### Table of volume per atom, Debye temperature and density: crystals that contain magnesium

The table below lists the volume per atom, Debye temperature and density of 10 crystals that contain magnesium, all calculated with PBE+D3 in SIESTA.

| crystal | volume per atom (Å³) | elastic Debye temperature (K) | density (g/cm³) |
|---|---|---|---|
| MgHgS2 (P-4m2) | 24.288 | 198.4 | 4.94 |
| Mg2CdHg2S5 (I-4m2) | 24.568 | 197.9 | 4.88 |
| MgTe (rock salt) | 26.327 | 307.5 | 4.79 |
| MgSe (rock salt) | 20.729 | 392.9 | 4.14 |
| RbMgF3 (cubic perovskite) | 14.095 | 453.9 | 3.93 |
| MgTe (zinc blende) | 33.737 | 179.1 | 3.74 |
| Rb2CaMgF6 (Fm-3m) | 15.982 | 404.3 | 3.63 |
| Mg4TeSe3 (P-43m) | 28.071 | 226.5 | 3.41 |
| CaMgGe (half-Heusler) | 25.515 | 343.6 | 2.97 |
| Mg2SeS (R3m) | 24.698 | 291.1 | 2.68 |

Of the crystals listed, RbMgF3 has the highest Debye temperature, at 453.9 K, whilst MgTe (zinc blende) has the lowest, at 179.1 K. Volume per atom and Debye temperature broadly run against each other here: a larger volume per atom usually comes with a lower Debye temperature.

MgTe (rock salt) goes against this: its volume per atom is larger than that of MgHgS2 (26.327 Å³ against 24.288 Å³), yet its Debye temperature is higher (307.5 K against 198.4 K). Averaged over the 3 crystals that contain sulfur, the Debye temperature is 229.1 K. For the remainder the average is 329.7 K.